**Calculated outward shift of the neighbours, density of states near the Fermi level and maximum shift of a host atom of strontium vacancies**

This table gives the outward shift of the neighbours, density of states near the Fermi level and maximum shift of a host atom of 6 strontium vacancies. All values were calculated with PBEsol using Quantum ESPRESSO 7.5.

| crystal | crystal structure | defect | mean outward shift of neighbours (Å) | DOS within 0.4 eV of the Fermi level (states/eV per atom) | max. shift of a host atom (Å) |
|---|---|---|---|---|---|
| SrSi2 | R-3m | Sr vacancy, cell of 35 atoms | 0.01 | 0.221 | 0.145 |
| SrPd2 | cubic Laves | Sr vacancy, cell of 23 atoms | -0.06 | 0.435 | 0.438 |
| Sr2TiNbO6 | Fm-3m | Sr vacancy, cell of 29 atoms | 0.06 | 0.129 | 0.113 |
| Ba3Sr | Fm-3m | Sr vacancy, cell of 31 atoms | -0.15 | 1.532 | 0.185 |
| BaSr4 | R-3m | Sr vacancy (next to 3 Ba and 9 Sr), cell of 34 atoms | -0.02 | 1.436 | 0.052 |
| SrAl2 | cubic Laves | Sr vacancy, cell of 23 atoms | -0.03 | 0.545 | 0.225 |

As a rule, though with some exceptions, I find a smaller outward shift of the neighbours for crystals whose maximum shift of a host atom is larger. This does not hold for the Sr vacancy in SrSi2 and the Sr vacancy in BaSr4. Although the maximum shift of a host atom of the Sr vacancy in SrSi2 is larger (0.145 Å compared with 0.052 Å), its outward shift of the neighbours of 0.01 Å is larger than the -0.02 Å of the Sr vacancy in BaSr4. In this set, the maximum shift of a host atom is largest for the Sr vacancy in SrPd2 and smallest for the Sr vacancy in BaSr4.